## Calculated minimum direct gap, volume per atom and formation energy for crystals of space group P3m1

What follows is a table of 9 crystals of space group P3m1 with their minimum direct gap, volume per atom and formation energy. None of the values is measured. All were calculated at the PBEsol level using GPAW.

| crystal | minimum direct gap (eV) | volume per atom (Å³) | formation energy (eV/atom) |
|---|---|---|---|
| Mg2Cd2TeS3 | 0.357 | 25.748 | −0.9053 |
| Mg2Zn4Te3Se3 | 0.664 | 26.479 | −0.6536 |
| Sc2AsN | 1.035 | 19.600 | −1.0839 |
| Mg6TeSeS4 | 1.131 | 24.703 | −1.2564 |
| ZnPbSe2 | 1.310 | 28.950 | −0.4272 |
| YScN2 | 1.823 | 15.072 | −1.7661 |
| LaScO3 | 3.769 | 13.561 | −3.3937 |
| CsTiTlF6 | 4.189 | 17.809 | −2.9936 |
| TiSi3O8 | 4.392 | 18.981 | −2.7909 |

The formation energy spans from −3.3937 eV/atom for LaScO3 up to −0.4272 eV/atom for ZnPbSe2. The volume per atom and the formation energy tend to move together. A larger volume per atom usually comes with a higher formation energy, but not in every case. Mg6TeSeS4 does not fit this tendency: its volume per atom is larger than that of Sc2AsN (24.703 Å³ against 19.600 Å³), yet its formation energy is lower (−1.2564 eV/atom against −1.0839 eV/atom). If we separate out the 3 crystals that contain selenium, their mean formation energy is −0.7791 eV/atom, against −2.1556 eV/atom for the rest.